**Films that contain palladium: electron affinity, minimum direct gap and ionisation energy**

For 7 films that contain palladium I ran HSE06 calculations in VASP 6.6.1. The table gives the resulting electron affinity, minimum direct gap and ionisation energy. I relaxed all crystal structures with PBEsol before these calculations.

| crystal | crystal structure | film | electron affinity (eV) | minimum direct gap (eV) | ionisation energy (eV) |
|---|---|---|---|---|---|
| ScPdSb(110) | half-Heusler | 11.1 Å | 3.70 | 0.3 | 4.0 |
| PdPtSe4(010) | P2_1/c | 11.8 Å | 4.34 | 1.0 | 5.1 |
| PdRuSi2(001) | P2_1 | 4.7 Å | 4.55 | 0.8 | 5.1 |
| PdPtTe4(001) | P2_1/c | 6.6 Å | 4.64 | 0.8 | 5.2 |
| PdSeS(010) | P2_1/c | 11.5 Å | 4.73 | 0.8 | 5.1 |
| CdPdO3(010) | Cc | 21.3 Å | 6.87 | 0.3 | 7.0 |
| PdF4(110) | I4_1md | 9.3 Å | 8.76 | 1.6 | 10.3 |

A higher ionisation energy tends to go with a larger electron affinity, though not in every case. One exception: PdPtTe4(001) has a higher ionisation energy than PdSeS(010), 5.2 eV against 5.1 eV, but its electron affinity is smaller, 4.64 eV against 4.73 eV. The ionisation energy is highest for PdF4(110), with 10.3 eV, and lowest for ScPdSb(110), with 4.0 eV.